Minimum optical phonon frequency, bulk modulus, volume per atom and maximum zone-centre phonon frequency without LO shift of crystals that contain arsenic

For 11 crystals that contain arsenic I ran PET-OMAD-S calculations in UPET 0.3.1 to get the minimum optical phonon frequency, bulk modulus, volume per atom and maximum zone-centre phonon frequency without LO shift. The values are in the table.

```
crystal	min. optical phonon at Γ (cm⁻¹)	bulk modulus (GPa)	volume per atom (Å³)	max. phonon at Γ, no LO shift (cm⁻¹)
RbSr2AsI2 (P-6m2)	45.7	21	37.95	180.50
Ga2In3Sb3As2 (Imm2)	36.2	48	29.57	221.97
W3As4 (I4/mmm)	64.3	159	15.71	257.13
GaMo6As (Pm-3)	133.6	236	14.78	279.88
AlIn3Sb2As2 (Pm)	41.2	50	29.87	325.51
In4AsP3 (Cm)	49.2	62	26.08	327.64
CaLiAs (P-62m)	119.7	46	20.30	379.06
Al4SbAs2P (Cm)	60.0	65	23.65	402.36
FeAsS (P2_1/c)	139.7	149	13.91	459.84
Al2InAsN2 (I-4m2)	116.8	118	15.62	536.61
InB5As3N3 (Cm)	127.9	135	12.13	1272.11
```

The bulk modulus runs from 21 GPa for RbSr2AsI2 up to 236 GPa for GaMo6As. As a rough rule, a higher bulk modulus comes with a smaller volume per atom in these crystals. I note W3As4 as an exception. Against InB5As3N3, it has the higher bulk modulus (159 GPa against 135 GPa), while its volume per atom is larger (15.71 Å³ against 12.13 Å³). I split the table: the 3 crystals that contain antimony average 54 GPa in bulk modulus, the remaining ones 116 GPa.